The effective electron mass and effective hole mass shown for these 9 crystals of space group R3 that contain oxygen come from PBEsol calculations run in Quantum ESPRESSO. Relaxation of the crystal structures was done first, with PBE. No calculation is needed for the mean atomic mass, which the formula fixes.

\begin{tabular}{lrrr}
\hline
crystal & mean atomic mass (u) & electron mass (mₑ) & hole mass (mₑ) \\
\hline
Al3BiO6 & 39 & 0.6 & 1.87 \\
Cd2GeSnO6 & 51 & 0.1 & 2.02 \\
ScAl2InO6 & 31 & 0.4 & 2.03 \\
CaSc2HfO6 & 40 & 2.3 & 2.16 \\
Al3InO6 & 29 & 0.3 & 2.22 \\
AlIn3O6 & 47 & 0.2 & 2.45 \\
Li2TaAsO6 & 37 & 0.9 & 3.67 \\
Li2TaSbO6 & 41 & 0.7 & 3.89 \\
Al3In3WO12 & 42 & 0.3 & 6.09 \\
\hline
\end{tabular}

The effective hole mass and the mean atomic mass vary here without a clear connection. Al3In3WO12 has the largest effective hole mass in the table (6.09 mₑ). The smallest belongs to Al3BiO6 (1.87 mₑ). The effective hole mass hardly separates Cd2GeSnO6 from ScAl2InO6 (2.02 mₑ against 2.03 mₑ), while the mean atomic mass does (51 u against 31 u).